### Crystals of space group P2_13: band gap on the k-point mesh, volume per atom and formation energy

For 8 crystals of space group P2_13, the table gives the band gap on the k-point mesh, volume per atom and formation energy obtained from PBE+U calculations in VASP. Gaps under 0.1 eV are given as zero.

| crystal | gap on the k-point mesh (eV) | volume per atom (Å³) | formation energy (eV/atom) |
|---|---|---|---|
| Cs2RbFeO3 | 1.4 | 27.61 | -1.487 |
| EuRhP | 0.0 | 21.03 | -1.056 |
| NaCrAlO4 | 2.1 | 16.05 | -2.466 |
| CsMnBO3 | 2.9 | 16.71 | -2.414 |
| RbK2VO3 | 1.7 | 24.09 | -1.874 |
| NaFeGeO4 | 3.4 | 16.88 | -1.955 |
| Rb3CrO3 | 1.1 | 25.17 | -1.694 |
| Cs2KCrO3 | 1.3 | 26.47 | -1.703 |

The volume per atom ranges from 16.05 Å³ for NaCrAlO4 to 27.61 Å³ for Cs2RbFeO3. In general, a higher formation energy goes with a larger volume per atom in this table. An exception is EuRhP against Cs2KCrO3: EuRhP has the higher formation energy of the two (-1.056 eV/atom against -1.703 eV/atom), yet its volume per atom of 21.03 Å³ is smaller than that of Cs2KCrO3 (26.47 Å³). The 3 crystals that contain rubidium have a mean volume per atom of 25.62 Å³, the others one of 19.43 Å³.